This table contains calculated values of the band gaps for 10 crystals of two elements. The calculations were made with r2SCAN+D4 in the unnamed code. Mean atomic masses are taken from the chemical formula and are not results of the calculations.

| crystal | structure | band gap (eV) | mean atomic mass (u) |
|---|---|---|---|
| VSi2 | P6_422 | 0.00 | 36 |
| NiSi | P2_13 | 0.00 | 43 |
| CdS | rock salt | 0.75 | 72 |
| CrCl2 | Pnnm | 0.91 | 41 |
| NiCl2 | R-3m | 2.24 | 43 |
| CdI2 | P3m1 | 2.74 | 122 |
| SnBr4 | P2_1/c | 3.01 | 88 |
| Li2Se | antifluorite | 3.47 | 31 |
| P3N5 | C2/c | 4.17 | 20 |
| TaF5 | C2/m | 6.35 | 46 |

For these crystals, the mean atomic mass shows no clear dependence on the band gap.